### Defect formation energy, outward shift of the neighbours and maximum shift of a host atom of point defects in crystals that contain nitrogen, calculated values

I computed the defect formation energy, outward shift of the neighbours and maximum shift of a host atom for 8 point defects in crystals that contain nitrogen with SevenNet-l3i5+D3(BJ), using SevenNet 0.13.0, and collect the results in the following table.

| crystal | crystal structure | defect | defect formation energy (eV) | mean outward shift of neighbours (Å) | max. shift of a host atom (Å) |
|---|---|---|---|---|---|
| AlGaInN3 | P3m1 | N vacancy (next to 3 Al and 1 Ga), cell of 35 atoms | 5.206 | 0.01 | 0.38 |
| YSc4InN6 | C2 | In-on-Sc antisite (site 1 of 4), cell of 36 atoms | 4.446 | 0.05 | 0.06 |
| Ta3NbN4 | Cmm2 | Nb vacancy, cell of 31 atoms | 3.552 | 0.06 | 0.09 |
| Y3Sc4InN8 | Pmmm | Y-on-Sc antisite, cell of 32 atoms | 0.290 | 0.07 | 0.08 |
| Si2GeN4 | P2_1/m | Si vacancy (site 1 of 2), cell of 27 atoms | 11.464 | 0.13 | 0.19 |
| AlGaIn3N5 | R3m | N vacancy (site 3 of 5), cell of 29 atoms | 4.447 | 0.16 | 0.31 |
| NaNO2 | Imm2 | Na vacancy, cell of 31 atoms | 3.276 | 0.18 | 0.36 |
| YSc3InN5 | Imm2 | Sc vacancy (site 3 of 3), cell of 29 atoms | 7.473 | 0.21 | 0.23 |

The outward shift of the neighbours ranges from 0.01 Å for the N vacancy in AlGaInN3 up to 0.21 Å for the Sc vacancy in YSc3InN5. I looked for a connection between the outward shift of the neighbours and the maximum shift of a host atom but see none that is clear. For these neutral defects, the energies assume that atoms are exchanged with the pure elements.